Below you'll find the density, mean nearest-neighbour distance and minimum direct gap of 11 crystals of two elements. Everything was calculated in VASP at the SCAN level. Just to be clear, the mean atomic mass comes from the formula, not from the calculations.

```json
[
  {"crystal": "CdSe (NiAs type)", "mean atomic mass (u)": 95.69, "density (g/cm³)": 6.85, "mean nearest-neighbour distance (Å)": 2.85, "minimum direct gap (eV)": 0.5},
  {"crystal": "Si5Ge (C2/m)", "mean atomic mass (u)": 35.51, "density (g/cm³)": 2.89, "mean nearest-neighbour distance (Å)": 2.35, "minimum direct gap (eV)": 1.1},
  {"crystal": "Hf3N4 (Fd-3m)", "mean atomic mass (u)": 84.50, "density (g/cm³)": 10.84, "mean nearest-neighbour distance (Å)": 2.10, "minimum direct gap (eV)": 1.4},
  {"crystal": "GeO2 (P4_2/mnm)", "mean atomic mass (u)": 34.88, "density (g/cm³)": 6.15, "mean nearest-neighbour distance (Å)": 1.89, "minimum direct gap (eV)": 2.2},
  {"crystal": "TlCl (rock salt)", "mean atomic mass (u)": 119.91, "density (g/cm³)": 6.10, "mean nearest-neighbour distance (Å)": 3.20, "minimum direct gap (eV)": 2.6},
  {"crystal": "Li3As (Fm-3m)", "mean atomic mass (u)": 23.94, "density (g/cm³)": 2.84, "mean nearest-neighbour distance (Å)": 2.63, "minimum direct gap (eV)": 3.3},
  {"crystal": "MgSe (wurtzite)", "mean atomic mass (u)": 51.64, "density (g/cm³)": 3.29, "mean nearest-neighbour distance (Å)": 2.57, "minimum direct gap (eV)": 3.4},
  {"crystal": "BAs (zinc blende)", "mean atomic mass (u)": 42.87, "density (g/cm³)": 5.22, "mean nearest-neighbour distance (Å)": 2.07, "minimum direct gap (eV)": 3.6},
  {"crystal": "AlN (zinc blende)", "mean atomic mass (u)": 20.49, "density (g/cm³)": 3.28, "mean nearest-neighbour distance (Å)": 1.89, "minimum direct gap (eV)": 4.9},
  {"crystal": "Si3N4 (I-43d)", "mean atomic mass (u)": 20.04, "density (g/cm³)": 3.50, "mean nearest-neighbour distance (Å)": 1.74, "minimum direct gap (eV)": 4.9},
  {"crystal": "InF3 (ReO3 type)", "mean atomic mass (u)": 42.95, "density (g/cm³)": 4.04, "mean nearest-neighbour distance (Å)": 2.07, "minimum direct gap (eV)": 5.3}
]
```

In most cases, a crystal with a higher mean atomic mass also has a larger mean nearest-neighbour distance. It doesn't hold for InF3 compared with Li3As. Its mean atomic mass is higher (42.95 u against 23.94 u), yet its mean nearest-neighbour distance, at 2.07 Å, is smaller than that of Li3As, at 2.63 Å. TlCl has the largest mean nearest-neighbour distance here, 3.20 Å. At the other end is Si3N4, with 1.74 Å.